Calculated maximum gap near the Fermi level and defect formation energy of point defects in crystals that contain lanthanum

The table below covers 19 point defects in crystals that contain lanthanum. For each one it gives the maximum gap near the Fermi level and defect formation energy as I computed them with r2SCAN in VASP.

```
crystal    crystal structure                                             defect  max. gap near the Fermi level (eV)  defect formation energy (eV)
LaGaO3                  R-3c                       Ga vacancy, cell of 29 atoms                               4.083                          9.48
LaY3O6                  P3m1                   O interstitial, cell of 31 atoms                               4.320                          0.54
LaGaSe2O              Pca2_1                  Li interstitial, cell of 41 atoms                               1.332                         −0.29
LaSc2S4I              P4/mmm                       Sc vacancy, cell of 31 atoms                               1.537                          8.24
NaLaW2O8                 I-4          O vacancy (site 1 of 2), cell of 23 atoms                               2.643                          5.67
CaLa2S4                I-42d                  La interstitial, cell of 29 atoms                               2.193                          4.15
La5AgTe8                 I-4  Ag-on-Te antisite (site 1 of 2), cell of 28 atoms                               0.905                          2.79
LaAlO3                I4/mcm                       Al vacancy, cell of 39 atoms                               3.950                         13.29
LaYH6O6                  P-6          H vacancy (site 2 of 2), cell of 27 atoms                               3.102                          2.70
LaOF                    R-3m                       La vacancy, cell of 23 atoms                               4.152                         14.68
La2O3                   Ia-3                        O vacancy, cell of 39 atoms                               3.138                          0.51
LaCuSeO               P4/nmm                Cu-on-Se antisite, cell of 32 atoms                               0.858                          3.89
LaBi2ClO4             P4/mmm                La-on-Bi antisite, cell of 32 atoms                               2.204                         −6.16
LaCl3                 P6_3/m                   O interstitial, cell of 25 atoms                               3.775                          0.72
LaBi2IO4              P4/mmm                 I-on-Bi antisite, cell of 32 atoms                               2.052                          3.29
Ba2LaTaO6                R-3                  Ta interstitial, cell of 31 atoms                               2.158                          6.12
La3AgSiS7               P6_3                  La interstitial, cell of 25 atoms                               1.022                          1.20
Ba2LaNbO6               C2/m                       La vacancy, cell of 39 atoms                               2.456                         12.49
LaP3O9                C222_1          O vacancy (site 1 of 5), cell of 25 atoms                               5.219                          4.28
```

- I can't see any clear relation between the defect formation energy and the maximum gap near the Fermi level in this table.
- Taking only the 3 crystals that contain sulfur, the average maximum gap near the Fermi level is 1.584 eV. The remaining crystals average 2.897 eV.
- The O vacancy in LaP3O9 has the largest maximum gap near the Fermi level in the table at 5.219 eV, and the Cu-on-Se antisite in LaCuSeO has the smallest maximum gap near the Fermi level at 0.858 eV.

The defects are neutral, and their energies refer to atoms exchanged with the pure elements.